We ran PET-OMAD-S calculations in UPET 0.3.1 for 9 point defects in crystals that contain germanium. The table shows the resulting outward shift of the neighbours and maximum shift of a host atom.

| crystal | crystal structure | defect | mean outward shift of neighbours (Å) | max. shift of a host atom (Å) |
|---|---|---|---|---|
| Si3Ge | Cmcm | Si-on-Ge antisite, +2.4% biaxial strain in the (010) plane, cell of 32 atoms | 0.0 | 0.036 |
| Si10GeC | Cm | Si vacancy (site 3 of 10), cell of 35 atoms | -0.5 | 1.280 |
| ZrGeSb | P4/nmm | Ge vacancy, cell of 23 atoms | 0.0 | 0.055 |
| SiGe2C | R3m | Ge vacancy (4-fold site), cell of 27 atoms | -0.4 | 0.507 |
| Si2Ge | Cm | Ge-on-Si antisite (site 2 of 8), cell of 24 atoms | 0.0 | 0.036 |
| Si7Ge | P-43m | Si vacancy (next to 4 Si), cell of 31 atoms | -0.4 | 0.519 |
| Si3Ge5Sn2 | R3m | Si-on-Sn antisite (next to 4 Ge), cell of 30 atoms | -0.2 | 0.184 |
| GeTe | R3m | Te-on-Ge antisite, −1.6% biaxial strain in the (0001) plane, cell of 32 atoms | 0.1 | 0.177 |
| SiGe | P3m1 | Si vacancy (site 2 of 4), cell of 31 atoms | -0.3 | 0.593 |

- Of all entries, the Te-on-Ge antisite in GeTe has the largest outward shift of the neighbours, 0.1 Å. The Si vacancy in Si10GeC has the smallest one, -0.5 Å.
- Crystals with a larger maximum shift of a host atom mostly have a smaller outward shift of the neighbours.
- The Te-on-Ge antisite in GeTe breaks the pattern when set beside the Si-on-Ge antisite in Si3Ge. Its maximum shift of a host atom is larger (0.177 Å against 0.036 Å). Its outward shift of the neighbours, however, is larger (0.1 Å against 0.0 Å).